# Table of crystals that contain boron with mean nearest-neighbour distance and density of states near the Fermi level

For 16 crystals that contain boron I calculated the mean nearest-neighbour distance and density of states near the Fermi level with PBEsol, using GPAW, and collected the results in the table below. Unlike the other columns, the mean atomic mass is simply worked out from the formula.

| crystal | structure | mean nearest-neighbour distance (Å) | DOS within 0.2 eV of the Fermi level (states/eV per atom) | mean atomic mass (u) |
|---|---|---|---|---|
| LiB | NiAs type | 2.00 | 0.16 | 8.88 |
| MgAlB2C2 | Pmm2 | 1.85 | 0.19 | 16.15 |
| CrB4 | Immm | 1.80 | 0.10 | 19.05 |
| LiInB2C2 | P-3m1 | 1.93 | 0.20 | 27.90 |
| LaB6 | Pm-3m | 1.85 | 0.13 | 29.11 |
| AlFe3B | Pm-3m | 2.05 | 0.73 | 41.07 |
| WB4 | Immm | 1.87 | 0.08 | 45.42 |
| TaMnB4 | R3m | 1.91 | 0.41 | 46.52 |
| CuRuBC | Amm2 | 1.88 | 0.45 | 46.86 |
| Mn2GaB | Pmn2_1 | 2.11 | 0.62 | 47.60 |
| LuFe2B2C | I4/mmm | 1.85 | 0.45 | 53.38 |
| Ti3Ga2Cu3B | Amm2 | 2.38 | 0.69 | 53.83 |
| CoPdB | Ima2 | 2.11 | 0.95 | 58.72 |
| ScTaB2 | Pmn2_1 | 2.14 | 0.51 | 61.88 |
| HfTiB2 | P4/mmm | 2.33 | 0.58 | 61.99 |
| CoPtB | Fmmm | 2.24 | 0.97 | 88.27 |

In this set, Ti3Ga2Cu3B has the largest mean nearest-neighbour distance, 2.38 Å, and CrB4 the smallest, 1.80 Å. On the whole, density of states near the Fermi level and mean nearest-neighbour distance rise together here. Where the density of states near the Fermi level is higher, the mean nearest-neighbour distance is usually larger as well.

For LuFe2B2C and LiB, the density of states near the Fermi level is 0.45 states/eV per atom and 0.16 states/eV per atom, and the mean nearest-neighbour distance is 1.85 Å and 2.00 Å. Here the crystal with the higher density of states near the Fermi level has the smaller mean nearest-neighbour distance, against the tendency. Likewise, CoPdB does not follow the pattern when compared with HfTiB2. Its density of states near the Fermi level is higher, at 0.95 states/eV per atom against 0.58 states/eV per atom, while its mean nearest-neighbour distance, at 2.11 Å, is smaller than that of HfTiB2, which is 2.33 Å.